### Volume per atom and formation energy for crystals of space group R3m that contain selenium

I computed volume per atom and formation energy for 7 crystals of space group R3m that contain selenium with r2SCAN+D3(BJ)-ATM, using the unnamed plane-wave code. The results are in the table.

| crystal | volume per atom (Å³) | formation energy (eV/atom) |
|---|---|---|
| WSe2 | 20.869 | -0.6188 |
| GaAsTeSe2 | 24.051 | -0.2820 |
| GaSbTeSe2 | 26.075 | -0.3130 |
| Zn5Te4Se | 27.015 | -0.5827 |
| GaBiTeSe2 | 27.038 | -0.3535 |
| Ga2TeSe | 27.691 | -0.5215 |
| Cd5Te4Se | 33.443 | -0.5651 |

I find no clear relation between the volume per atom and the formation energy in this table. The volume per atom is largest for Cd5Te4Se, with 33.443 Å³, and smallest for WSe2, with 20.869 Å³.